Sheets that contain tellurium and their electron affinity, band gap and ionisation energy

Here we collect 7 sheets that contain tellurium. For each one the table gives the electron affinity, band gap and ionisation energy, calculated with PBE+D4 using VASP. The geometries come from an earlier relaxation with PBE+D3(BJ).

```
crystal               form  electron affinity (eV)  band gap (eV)  ionisation energy (eV)
GaTe          single layer                    3.79           1.52                    5.32
Bi3SbTe6      single layer                    4.32           0.92                    5.24
BiSbTe3       single layer                    4.23           0.89                    5.11
Bi2Sb2Te3Se3  single layer                    4.52           0.72                    5.24
Ga2TeSe           4 layers                    4.06           0.65                    4.71
CuTe2Cl           2 layers                    4.42           0.61                    5.03
Sb2Te3            3 layers                    4.32           0.25                    4.58
```

Crystals with a higher ionisation energy tend to have a larger band gap as well, though not in every case. An example that breaks the pattern: Bi2Sb2Te3Se3 (ionisation energy 5.24 eV, band gap 0.72 eV) and BiSbTe3 (ionisation energy 5.11 eV, band gap 0.89 eV). Although the ionisation energy of Bi2Sb2Te3Se3 is higher, its band gap is smaller. GaTe comes out on top in band gap, at 1.52 eV, while Sb2Te3 sits at the bottom with 0.25 eV.